The values in the table are not measured but calculated: minimum optical phonon frequency and transverse speed of sound for 14 crystals that contain cadmium, obtained with PBEsol in the unnamed plane-wave code.

\begin{tabular}{lrrr}
\hline
crystal & structure & min. optical phonon at Γ (cm⁻¹) & transverse speed of sound (km/s) \\
\hline
MgCdHgSe3 & P3m1 & 23 & 1.602 \\
Cd2Ag3BiO6 & C2/m & 32 & 1.683 \\
Cd6Te3SeS2 & P31m & 29 & 1.594 \\
Mg2ZnCdO4 & P3m1 & 54 & 2.708 \\
CdSe & wurtzite & 33 & 1.627 \\
YCdPd & P-62m & 69 & 1.728 \\
BeCd5Se3S3 & P3m1 & 23 & 1.850 \\
Be4CdSe2S3 & R3m & 46 & 3.323 \\
Zn3Cd2SeS4 & I-4m2 & 35 & 2.247 \\
InCdAgSe3 & Cm & 28 & 1.579 \\
CdPb5S6 & C2/m & 48 & 1.939 \\
Cd4HgTe4Se & Imm2 & 22 & 1.507 \\
Zn3CdSiSnO8 & R3m & 51 & 2.166 \\
ZnCd4Te3Se2 & R3m & 22 & 1.661 \\
\hline
\end{tabular}

- As a rule, the transverse speed of sound and the minimum optical phonon frequency rise together here, although the rule need not hold for every pair.
- A case that runs against it is BeCd5Se3S3, whose transverse speed of sound of 1.850 km/s exceeds the 1.627 km/s of CdSe, while its minimum optical phonon frequency of 23 cm⁻¹ is lower than the value for CdSe, 33 cm⁻¹.
- The trend also fails for Be4CdSe2S3 and YCdPd: Be4CdSe2S3 has the higher transverse speed of sound of the two (3.323 km/s against 1.728 km/s), but its minimum optical phonon frequency is lower, 46 cm⁻¹ compared with 69 cm⁻¹ for YCdPd.
- Looking down the transverse speed of sound column, the largest value belongs to Be4CdSe2S3 (3.323 km/s) and the smallest to Cd4HgTe4Se (1.507 km/s).